The following table contains Young's modulus and maximum zone-centre phonon frequency without LO shift for 7 crystals of space group Pmm2. The values were calculated with the unnamed plane-wave code at the PBEsol level.

```
crystal     Young's modulus (GPa)  max. phonon at Γ, no LO shift (cm⁻¹)
RuOsB4                     450.22                                846.01
InBAsP                     107.71                                600.39
Ga6Sb5P                     80.56                                332.55
Al6Sb5P                     78.80                                397.91
GaIn3Sb3As                  60.49                                207.74
In6Sb5P                     55.73                                292.77
HgPb3Te3S                   53.81                                219.62
```

The highest Young's modulus in the table is found for RuOsB4 (450.22 GPa), the lowest for HgPb3Te3S (53.81 GPa). Where the maximum zone-centre phonon frequency without LO shift is higher, the Young's modulus is, as a rule, higher too.

An exception is formed by Al6Sb5P and Ga6Sb5P: the maximum zone-centre phonon frequency without LO shift of Al6Sb5P (397.91 cm⁻¹) is higher than that of Ga6Sb5P (332.55 cm⁻¹), yet its Young's modulus (78.80 GPa) is lower than that of Ga6Sb5P (80.56 GPa). The 4 crystals that contain antimony have a mean Young's modulus of 68.89 GPa, the others one of 203.91 GPa. The Young's modulus does not follow a single direction down the group in the series Al6Sb5P 78.80 GPa, Ga6Sb5P 80.56 GPa, In6Sb5P 55.73 GPa, where all other elements are kept the same.